# A table of band gap, Young's modulus and net spin moment per atom for crystals that contain manganese

For this table we took 6 crystals that contain manganese and ran PBEsol calculations in VASP to get their band gap, Young's modulus and net spin moment per atom.

| crystal | structure | band gap (eV) | Young's modulus (GPa) | net moment per atom (μB) |
|---|---|---|---|---|
| KMnSb | P4/nmm | 0.591 | 40 | 0.000 |
| KMnBi | P4/nmm | 0.571 | 35 | 0.000 |
| Sr2TiMnO6 | Fm-3m | 0.807 | 294 | 0.300 |
| Sr2MnO3 | Immm | 0.000 | 161 | 0.543 |
| CaMn | CsCl type | 0.000 | 45 | 1.910 |
| Mn2CoAu | P4/mmm | 0.000 | 165 | 2.212 |

When we lined up net spin moment per atom against band gap, the crystals with a larger net spin moment per atom mostly had a smaller band gap, though not in every case. Take Sr2TiMnO6 and KMnBi. Sr2TiMnO6 had a larger net spin moment per atom (0.300 μB vs. 0.000 μB) but a larger band gap (0.807 eV vs. 0.571 eV), which went against the trend.

Band gaps calculated with PBEsol are usually smaller than measured ones.